Computed formation energy, volume per atom and maximum atomic spin moment for crystals of three elements

Calculations with PBE in VASP yield the formation energy, volume per atom and maximum atomic spin moment of the 9 crystals of three elements in the table. Unlike the other columns, the mean atomic mass is fixed by the formula alone.

```json
[
  {"crystal": "CrBe4Al", "structure": "P-3m1", "formation energy (eV/atom)": -0.116, "volume per atom (Å³)": 9.5, "mean atomic mass (u)": 19, "max. spin moment of an atom (μB)": 0.2},
  {"crystal": "V11FeB8", "structure": "P2/m", "formation energy (eV/atom)": -0.705, "volume per atom (Å³)": 9.8, "mean atomic mass (u)": 35, "max. spin moment of an atom (μB)": 1.5},
  {"crystal": "Nb6Mn16Ge7", "structure": "Fm-3m", "formation energy (eV/atom)": -0.157, "volume per atom (Å³)": 13.4, "mean atomic mass (u)": 67, "max. spin moment of an atom (μB)": 1.8},
  {"crystal": "YV8Ni4", "structure": "I4/mmm", "formation energy (eV/atom)": -0.067, "volume per atom (Å³)": 13.9, "mean atomic mass (u)": 56, "max. spin moment of an atom (μB)": 0.0},
  {"crystal": "HfVP", "structure": "Pnma", "formation energy (eV/atom)": -1.084, "volume per atom (Å³)": 15.0, "mean atomic mass (u)": 87, "max. spin moment of an atom (μB)": 0.0},
  {"crystal": "LiNi6Sn4", "structure": "R-3m", "formation energy (eV/atom)": -0.216, "volume per atom (Å³)": 15.0, "mean atomic mass (u)": 76, "max. spin moment of an atom (μB)": 0.0},
  {"crystal": "CrGeAs", "structure": "Pbca", "formation energy (eV/atom)": 0.105, "volume per atom (Å³)": 17.6, "mean atomic mass (u)": 67, "max. spin moment of an atom (μB)": 2.7},
  {"crystal": "Y5Co4Si6", "structure": "Immm", "formation energy (eV/atom)": -0.728, "volume per atom (Å³)": 17.6, "mean atomic mass (u)": 57, "max. spin moment of an atom (μB)": 0.0},
  {"crystal": "MnAl2Tl3", "structure": "P321", "formation energy (eV/atom)": 0.407, "volume per atom (Å³)": 23.1, "mean atomic mass (u)": 120, "max. spin moment of an atom (μB)": 3.9}
]
```

Crystals with a larger maximum atomic spin moment tend to have a higher formation energy as well. An exception is V11FeB8: its maximum atomic spin moment is larger than that of YV8Ni4 (1.5 μB against 0.0 μB), yet its formation energy is lower (−0.705 eV/atom against −0.067 eV/atom).